The table lists the work function and density of states near the Fermi level of 9 films with (010) faces that contain silicon, calculated with PBEsol in GPAW.

\begin{tabular}{lrrrr}
\hline
crystal & crystal structure & film & work function (eV) & DOS within 0.2 eV of the Fermi level (states/eV per atom) \\
\hline
NiPdSi2(010) & – & 12 Å, Pd at the surface & 4.37 & 0.46 \\
NbWSi4(010) & P2\_1/m & 9.1 Å & 4.17 & 0.56 \\
TiNbSi4(010) & Amm2 & 3.5 Å & 4.70 & 0.97 \\
Co4SiGe3(010) & Cm & 9.1 Å & 4.93 & 0.79 \\
Ni2Pt2Si3Ge(010) & – & 11 Å, Ge at the surface & 4.74 & 0.39 \\
Si2GeC(010) & Cm & 8.6 Å & 4.62 & 0.15 \\
Si2GeSnC2(010) & Cm & 5.2 Å & 5.01 & 0.40 \\
Ti2Al3Si(010) & – & 12 Å, Si at the surface & 3.97 & 0.54 \\
Ni2PdPtSi4(010) & – & 12 Å, Pt at the surface & 4.75 & 0.48 \\
\hline
\end{tabular}

Within this set, the work function does not follow the density of states near the Fermi level in any clear way. The mean work function is 4.83 eV among the 4 crystals that contain germanium and 4.39 eV among the others. Si2GeSnC2(010) shows the largest work function, 5.01 eV, while Ti2Al3Si(010) shows the smallest work function, 3.97 eV.